# Crystals that contain copper and their calculated volume per atom, formation energy and density

For 15 crystals that contain copper the table gives volume per atom, formation energy and density. The numbers were calculated with PBE, run in SIESTA. The mean atomic mass column comes from the formula alone, not from the calculations.

```
crystal,structure,volume per atom (Å³),formation energy (eV/atom),density (g/cm³),mean atomic mass (u)
AlCo2CuO4,C2/m,10.297,-1.0105,5.49,34
Al3InNi2Cu2,I4mm,13.594,-0.2960,6.72,55
Cu2SnBi,Pmmn,21.732,0.2170,8.69,114
Ni2CuSn,P-6m2,15.618,0.2354,7.96,75
GaCd4CuO6,P2/m,12.340,-1.1683,7.61,57
Co2NiCu,Cmmm,11.191,0.1096,8.91,60
Cd4CuAs3,P-6m2,22.079,0.1224,6.94,92
Cu5Au4Sn3,P3m1,17.147,0.0513,11.80,122
Cu3Au,Fm-3m,13.697,0.0101,11.75,97
AlNiCuMo,Pmmm,13.268,-0.0496,7.67,61
Ni2Cu3AgSn2,R3m,14.936,0.0519,9.08,82
Zn3CuO4,Pm,12.219,-1.1961,5.50,40
AlIn3Ni2Cu2,I4mm,15.495,-0.0193,8.25,77
NiCuAgSn,F-43m,15.733,0.2190,9.20,87
Al4CoCu3,P3m1,13.625,-0.0191,5.45,45
```

The largest volume per atom belongs to Cd4CuAs3, at 22.079 Å³, and the smallest volume per atom to AlCo2CuO4, at 10.297 Å³. Sort by volume per atom and the mean atomic mass mostly climbs along, though a few crystals step out of line. The trend fails for Ni2CuSn and Cu3Au. Ni2CuSn leads in volume per atom, 15.618 Å³ to 13.697 Å³, and yet its mean atomic mass of 75 u is lower than the 97 u of Cu3Au. The same thing happens with Al4CoCu3 and Co2NiCu. Al4CoCu3 has the larger volume per atom of the two, 13.625 Å³ compared with 11.191 Å³, and still its mean atomic mass of 45 u is lower than that of Co2NiCu, which is 60 u. With volume per atom values of 13.594 Å³ and 13.697 Å³, Al3InNi2Cu2 and Cu3Au are close. Their mean atomic masses, 55 u and 97 u, are far apart.